The band gap and effective electron mass tabulated here were calculated for 14 crystals that contain sulfur. The calculations used PBE+D4 and were run in CP2K 2026.2. Note on method: the structures were relaxed with PBEsol ahead of, and independently of, the calculations reported here. Of the quantities tabulated, only the mean atomic mass is obtained from the formula rather than calculated.

<table>
<tr><th>crystal</th><th>band gap (eV)</th><th>mean atomic mass (u)</th><th>electron mass (mₑ)</th></tr>
<tr><td>Mg3Zn5SeS7 (P3m1)</td><td>1.73</td><td>44</td><td>0.188</td></tr>
<tr><td>K2SeS2 (Cmc2_1)</td><td>1.02</td><td>44</td><td>0.584</td></tr>
<tr><td>Al2Cu2SeS3 (C2)</td><td>1.46</td><td>45</td><td>0.194</td></tr>
<tr><td>ZnGa2S4 (I-4)</td><td>2.41</td><td>48</td><td>0.225</td></tr>
<tr><td>K4Se3S3 (P1)</td><td>0.90</td><td>49</td><td>0.481</td></tr>
<tr><td>Zn5SeS4 (R3m)</td><td>1.63</td><td>53</td><td>0.161</td></tr>
<tr><td>K4Se5S (Cm)</td><td>0.73</td><td>58</td><td>0.452</td></tr>
<tr><td>Zn4TeSe2S (Pm)</td><td>0.81</td><td>72</td><td>0.112</td></tr>
<tr><td>Zn4Te2SeS (P1)</td><td>1.00</td><td>78</td><td>0.110</td></tr>
<tr><td>Zn4Te2SeS (C2)</td><td>0.99</td><td>78</td><td>0.110</td></tr>
<tr><td>Zn2HgSeS2 (Imm2)</td><td>0.62</td><td>79</td><td>0.088</td></tr>
<tr><td>MgCd4Se4S (Imm2)</td><td>0.94</td><td>82</td><td>0.098</td></tr>
<tr><td>BiSbS3 (Cc)</td><td>0.52</td><td>85</td><td>0.396</td></tr>
<tr><td>Cd6TeSe2S3 (Cm)</td><td>0.51</td><td>88</td><td>0.085</td></tr>
</table>

Of the crystals listed, ZnGa2S4 has the largest band gap, at 2.41 eV, and Cd6TeSe2S3 the smallest band gap, at 0.51 eV. Crystals with a larger band gap tend, on the whole, to have a lower mean atomic mass.

An exception is Zn4Te2SeS (P1) compared with K4Se3S3: although the band gap of Zn4Te2SeS (P1) is larger (1.00 eV against 0.90 eV), its mean atomic mass is higher (78 u against 49 u). MgCd4Se4S and K4Se5S also run against the tendency, in that the larger band gap belongs to MgCd4Se4S (0.94 eV, against 0.73 eV for K4Se5S), while the mean atomic mass of MgCd4Se4S, 82 u, is higher than the 58 u found for K4Se5S. The band gaps here, obtained with PBE+D4, are likely to be smaller than measured values, as is usual for this method.